## Crystals of three elements and their density and mean nearest-neighbour distance

We use UPET with PET-OMat-S+D3(BJ) to calculate the density and mean nearest-neighbour distance of 12 crystals of three elements. The table shows the results. The formula of each crystal fixes its mean atomic mass, so this column is not a result of the calculations.

| crystal | structure | density (g/cm³) | mean nearest-neighbour distance (Å) | mean atomic mass (u) |
|---|---|---|---|---|
| MgZn3O4 | Pmm2 | 4.89 | 1.980 | 35.56 |
| LiMgP | half-Heusler | 2.01 | 2.555 | 20.74 |
| Y2AlN3 | R3 | 4.56 | 2.039 | 41.14 |
| AlGa5N6 | P-6m2 | 4.02 | 1.840 | 38.30 |
| ZnCd2S3 | Cmc2_1 | 4.63 | 2.402 | 64.40 |
| In4SbAs3 | P3m1 | 5.54 | 2.673 | 100.73 |
| HfTiO4 | I4_1/a | 7.58 | 1.900 | 48.39 |
| Y2Zr2O7 | Fd-3m | 5.44 | 2.134 | 42.93 |
| GaInSb2 | R3m | 5.57 | 2.703 | 107.02 |
| SbAs3Se6 | Pmc2_1 | 5.56 | 2.521 | 82.04 |
| W2SeS3 | Pmn2_1 | 8.25 | 2.427 | 90.47 |
| LiInTe2 | R3m | 4.94 | 2.698 | 94.24 |

The highest density we find is that of W2SeS3, 8.25 g/cm³, and the lowest density is that of LiMgP, 2.01 g/cm³. Crystals with a higher density tend to have a higher mean atomic mass as well. HfTiO4 does not follow this trend. Its density is higher than that of LiInTe2 (7.58 g/cm³ against 4.94 g/cm³), but its mean atomic mass is lower (48.39 u against 94.24 u). In LiInTe2 the atoms are heavier than in HfTiO4, but they also have more room, at 31.67 Å³ per atom against 10.61 Å³. Density is mean atomic mass divided by volume per atom, so the larger volume makes LiInTe2 the less dense of the two. We find a further exception in MgZn3O4 and Y2AlN3. Although MgZn3O4 has the higher density (4.89 g/cm³ for MgZn3O4, 4.56 g/cm³ for Y2AlN3), its mean atomic mass of 35.56 u is lower than the 41.14 u of Y2AlN3. The atoms of Y2AlN3 are heavier, yet Y2AlN3 is less dense than MgZn3O4. The reason is that they take up more room, 14.98 Å³ per atom against 12.07 Å³. Since density is the mean atomic mass divided by the volume per atom, the extra volume outweighs the extra mass. The density is almost the same for In4SbAs3 (5.54 g/cm³) and Y2Zr2O7 (5.44 g/cm³). Their mean atomic masses, 100.73 u and 42.93 u, are clearly different.